### Computed minimum direct gaps in crystals of space group Pm

The table lists the minimum direct gaps of 6 crystals of space group Pm, calculated with PBEsol in FLEUR. All structures used here had previously been relaxed with rev-vdW-DF2. The mean atomic mass requires no calculation beyond the formula, so it is not a computed result.

```
crystal      minimum direct gap (eV)  mean atomic mass (u)
Sn4Se3S                         0.67                  93.0
Ge3SnSe4                        0.77                  81.6
Ge8Te2Se3S3                     0.34                  73.1
Pb8Te2Se3S3                     0.39                 140.4
Ge3SnS4                         1.13                  58.1
Ge4Se3S                         0.94                  69.9
```

The mean atomic mass and the minimum direct gap broadly move in opposite directions: where the mean atomic mass is higher, the minimum direct gap is mostly smaller. The trend does not hold everywhere. Compared with Ge8Te2Se3S3, Sn4Se3S has a higher mean atomic mass (93.0 u against 73.1 u), but its minimum direct gap is larger (0.67 eV against 0.34 eV).